Included here are 10 films with (100) faces, each with its minimum direct gap, electron affinity and ionisation energy. The calculations were carried out in SIESTA at the PBE level. The calculations use structures previously relaxed with a different method, r2SCAN.

| crystal | crystal structure | film | minimum direct gap (eV) | electron affinity (eV) | ionisation energy (eV) |
|---|---|---|---|---|---|
| Sr4CoCuN4(100) | C2/m | 6.2 Å | 0.16 | 1.201 | 1.4 |
| YSc4N5(100) | C2/m | 18.8 Å | 0.32 | 3.156 | 3.4 |
| Cs2S3(100) | Cmc2_1 | 15.1 Å | 1.51 | 2.326 | 3.8 |
| CuSbS2(100) | Pnma | 9.0 Å | 0.67 | 4.737 | 5.1 |
| Zn5TeSe2S2(100) | Imm2 | 8.0 Å | 1.86 | 3.270 | 5.1 |
| ZnHg2TeS2(100) | Imm2 | 4.3 Å | 2.05 | 3.470 | 5.5 |
| LaScAl2O6(100) | Imm2 | 8.0 Å | 3.06 | 3.011 | 6.1 |
| HfTiO4(100) | Pmma | 3.9 Å | 2.94 | 4.122 | 6.8 |
| LaTaSiGeO8(100) | I-4m2 | 6.9 Å | 2.96 | 4.057 | 7.0 |
| MgSb2O6(100) | P4_2/mnm | 7.1 Å | 1.87 | 6.199 | 8.1 |

Crystals with a higher ionisation energy generally also have a larger electron affinity, although the pattern is not without exceptions. The trend does not hold for LaScAl2O6(100) and CuSbS2(100). Although LaScAl2O6(100) has the higher ionisation energy of the two (6.1 eV versus 5.1 eV), its electron affinity of 3.011 eV is smaller than that of CuSbS2(100) (4.737 eV). Splitting the table, the 4 crystals that contain oxygen average 4.347 eV in electron affinity, and the remainder 3.027 eV. MgSb2O6(100) has the largest electron affinity of all entries, at 6.199 eV. At the other end is Sr4CoCuN4(100), with 1.201 eV.